**Elastic constant C33, elastic constant C13 and shear modulus for a set of crystals of space group R-3m**

Listed here are 7 crystals of space group R-3m together with their elastic constant C33, elastic constant C13 and shear modulus. The calculations used r2SCAN+D4 as implemented in VASP.

| crystal | C33 (GPa) | C13 (GPa) | shear modulus (GPa) |
|---|---|---|---|
| MgI2 | 18 | 4.77 | 9.49 |
| MgCl2 | 21 | 6.56 | 13.14 |
| GaS | 42 | 9.19 | 22.23 |
| K4SeS | 31 | 13.73 | 9.24 |
| Bi2Te3 | 29 | 16.92 | 17.43 |
| Bi2Se3 | 33 | 17.86 | 19.75 |
| In2AsP | 117 | 61.86 | 35.96 |

On the whole, shear modulus follows elastic constant C33: where the elastic constant C33 is higher, the shear modulus tends to be higher. Compare K4SeS with MgCl2. K4SeS has the higher elastic constant C33, 31 GPa against 21 GPa, and still its shear modulus of 9.24 GPa is lower than the 13.14 GPa of MgCl2. At the top of the range in shear modulus stands In2AsP with 35.96 GPa. At the bottom stands K4SeS with 9.24 GPa.